Crystals that contain oxygen: band gaps

Calculations with PBE0@PBE in GPAW 26.7.0 provided the band gaps for the 13 crystals that contain oxygen in the following table. The crystal structures were relaxed with PBEsol before these calculations. From the formula alone follows the mean atomic mass, so this column is not a calculated result. Whether every crystal listed here can actually be made is not something these calculations reveal, and some are known only on paper.

| crystal | structure | mean atomic mass (u) | band gap (eV) |
|---|---|---|---|
| LiIO3 | P6_3 | 36.37 | 5.331 |
| Mg3ZnO4 | C2/m | 25.29 | 5.871 |
| Li7NbO6 | R3 | 16.96 | 6.530 |
| Al2O3 | C2/c | 20.39 | 7.204 |
| Ga2O3 | C2/c | 37.49 | 4.942 |
| MgZnGe2O4 | P3m1 | 37.37 | 2.116 |
| LaTa3O9 | C2/m | 63.52 | 4.845 |
| Mg3ZnO4 | I4/mmm | 25.29 | 5.158 |
| BaSn3Pb2O9 | P4/mmm | 70.12 | 3.561 |
| KBe2BO3F2 | R32 | 17.10 | 8.835 |
| Li8HfO6 | R-3 | 22.00 | 8.051 |
| SiO2 | Pna2_1 | 20.03 | 8.281 |
| YTaO4 | C2/c | 55.64 | 6.599 |

Crystals with a larger band gap mostly have a lower mean atomic mass. Compared with Mg3ZnO4 (I4/mmm), YTaO4 has the larger band gap (6.599 eV against 5.158 eV), but its mean atomic mass, 55.64 u, is higher than the 25.29 u of Mg3ZnO4 (I4/mmm). For band gap, the extremes are KBe2BO3F2 with 8.835 eV and MgZnGe2O4 with 2.116 eV.